Here are 18 crystals that contain zinc with their density and band gap. Every value comes from a PBEsol calculation in VASP.

| crystal | density (g/cm³) | band gap (eV) |
|---|---|---|
| Zn2CuO3 (P3m1) | 5.77 | 0.00 |
| Mg3Zn2Se5 (I4/mmm) | 5.10 | 0.00 |
| Ti2Zn5Ir (I4/mmm) | 8.99 | 0.00 |
| Zn2InHg (F-43m) | 9.28 | 0.00 |
| MgZn2Pd (Heusler) | 7.37 | 0.00 |
| Zn2CdHg3O6 (P3m1) | 8.61 | 0.00 |
| Zn2SeS (Pmmn) | 5.88 | 0.00 |
| Zn3HgSe4 (P3m1) | 6.18 | 0.19 |
| ZnPb4Se5 (I-4m2) | 6.18 | 0.22 |
| Lu2ZnO4 (I4/mmm) | 9.58 | 0.43 |
| ZnIn2TeSe3 (Cm) | 5.53 | 0.59 |
| Zr2Zn2Cu3AgSe8 (C2) | 5.64 | 0.72 |
| Mg3ZnSe4 (C2/m) | 4.76 | 0.82 |
| Mg3ZnCd4Te5Se3 (Pm) | 4.97 | 0.88 |
| CaTi2ZnO6 (P4/mmm) | 4.42 | 0.90 |
| ZnBeCd2Se4 (Pmm2) | 5.42 | 1.08 |
| MgZnO2 (I4_1/amd) | 5.29 | 1.85 |
| Na2ZnGeO4 (C222_1) | 3.80 | 2.60 |

Density and band gap roughly move against each other: where the density is higher, the band gap is mostly smaller. Compare Lu2ZnO4 and Zn2CuO3. The density of Lu2ZnO4 is higher (9.58 g/cm³ against 5.77 g/cm³), but its band gap is larger (0.43 eV against 0.00 eV).